**Crystals that contain arsenic compared by estimated Vickers hardness, formation energy and mean nearest-neighbour distance**

We calculated the estimated Vickers hardness, formation energy and mean nearest-neighbour distance of 8 crystals that contain arsenic with PET-OMat-S, using UPET, and list them in the table. The mean atomic mass needs no calculation of the crystal, since it follows from the formula alone.

```json
[
  {"crystal": "Al2Ga2SbAsP2 (P-4)", "estimated Vickers hardness (GPa)": 6.01, "formation energy (eV/atom)": -0.37, "mean atomic mass (u)": 56.51, "mean nearest-neighbour distance (Å)": 2.4388},
  {"crystal": "GaInAsP (Pmm2)", "estimated Vickers hardness (GPa)": 5.06, "formation energy (eV/atom)": -0.28, "mean atomic mass (u)": 72.61, "mean nearest-neighbour distance (Å)": 2.4868},
  {"crystal": "Al6Sb2As3P (Pm)", "estimated Vickers hardness (GPa)": 5.24, "formation energy (eV/atom)": -0.35, "mean atomic mass (u)": 55.10, "mean nearest-neighbour distance (Å)": 2.4949},
  {"crystal": "AlGa4In3As8 (Pm)", "estimated Vickers hardness (GPa)": 4.85, "formation energy (eV/atom)": -0.30, "mean atomic mass (u)": 78.11, "mean nearest-neighbour distance (Å)": 2.5185},
  {"crystal": "GaIn5As2P4 (P1)", "estimated Vickers hardness (GPa)": 4.71, "formation energy (eV/atom)": -0.25, "mean atomic mass (u)": 76.46, "mean nearest-neighbour distance (Å)": 2.5204},
  {"crystal": "Al2SbAs (Pmn2_1)", "estimated Vickers hardness (GPa)": 5.09, "formation energy (eV/atom)": -0.29, "mean atomic mass (u)": 62.66, "mean nearest-neighbour distance (Å)": 2.5321},
  {"crystal": "Al2SbAs (P-4m2)", "estimated Vickers hardness (GPa)": 4.95, "formation energy (eV/atom)": -0.28, "mean atomic mass (u)": 62.66, "mean nearest-neighbour distance (Å)": 2.5594},
  {"crystal": "Al3InSb3As (R3m)", "estimated Vickers hardness (GPa)": 4.05, "formation energy (eV/atom)": -0.18, "mean atomic mass (u)": 79.50, "mean nearest-neighbour distance (Å)": 2.6204}
]
```

The mean atomic mass and the estimated Vickers hardness largely run against each other: a higher mean atomic mass usually comes with a lower estimated Vickers hardness. One exception is Al2Ga2SbAsP2, which has a higher mean atomic mass than Al6Sb2As3P (56.51 u against 55.10 u) but a higher estimated Vickers hardness (6.01 GPa against 5.24 GPa). Whether each of these crystals can be made is not something these calculations can decide, and some of them have so far existed only on paper.